# The density of states near the Fermi level, distance to the site's neighbours and change in volume per atom of point defects in crystals that contain rhenium

In this example, GPAW 26.7.0 and PBE+D3(BJ) were used to calculate the density of states near the Fermi level, distance to the site's neighbours and change in volume per atom for 10 point defects in crystals that contain rhenium, and the results are collected in the table below.

\begin{tabular}{lrrrrr}
\hline
crystal & crystal structure & defect & DOS within 0.4 eV of the Fermi level (states/eV per atom) & mean distance to neighbours (Å) & change in volume (\%) \\
\hline
ReMo3Se4S4 & Pm & 25\% Br & 0.21 & 2.8548 & 4.729 \\
VReS4 & P-6m2 & 6.25\% Sb & 0.59 & 2.8250 & 2.188 \\
ReMoTeS3 & P3m1 & Sb-doped, cell of 24 atoms & 0.28 & 2.7930 & 0.087 \\
ReMoSn2S8 & Pmm2 & Bi-doped, cell of 24 atoms & 0.36 & 2.7339 & 1.205 \\
ReMoSeS3 & Pm & 16.7\% Cl & 0.40 & 2.7249 & 2.463 \\
ReMo3S8 & Pmm2 & 6.25\% Cl & 0.37 & 2.4990 & 0.029 \\
ReW2MoS8 & Pmm2 & Nb-doped, cell of 24 atoms & 0.13 & 2.4370 & 0.759 \\
ReWSeS3 & P3m1 & 16.7\% P & 0.25 & 2.4344 & -0.505 \\
ReMo2S6 & Cm & 16.7\% P & 0.03 & 2.4303 & 0.029 \\
ReWMo2S8 & Pmm2 & 12.5\% P & 0.35 & 2.4221 & -3.361 \\
\hline
\end{tabular}

A quick scan shows that the distance to the site's neighbours ranges from 2.4221 Å for ReWMo2S8 with 12.5% P up to 2.8548 Å for ReMo3Se4S4 with 25% Br. Next, compare change in volume per atom and distance to the site's neighbours. In this table, a larger change in volume per atom usually goes along with a larger distance to the site's neighbours.

Looking closely, ReMoSeS3 with 16.7% Cl and Sb-doped ReMoTeS3 do not fit the pattern. The change in volume per atom is 2.463 % for ReMoSeS3 with 16.7% Cl and 0.087 % for Sb-doped ReMoTeS3, while the distance to the site's neighbours is 2.7249 Å for ReMoSeS3 with 16.7% Cl and 2.7930 Å for Sb-doped ReMoTeS3, so the distance to the site's neighbours of ReMoSeS3 with 16.7% Cl is smaller. Splitting the table into two groups helps. Those that contain tungsten, 3 crystals in all, average 2.4312 Å in distance to the site's neighbours, compared with 2.6944 Å for the rest.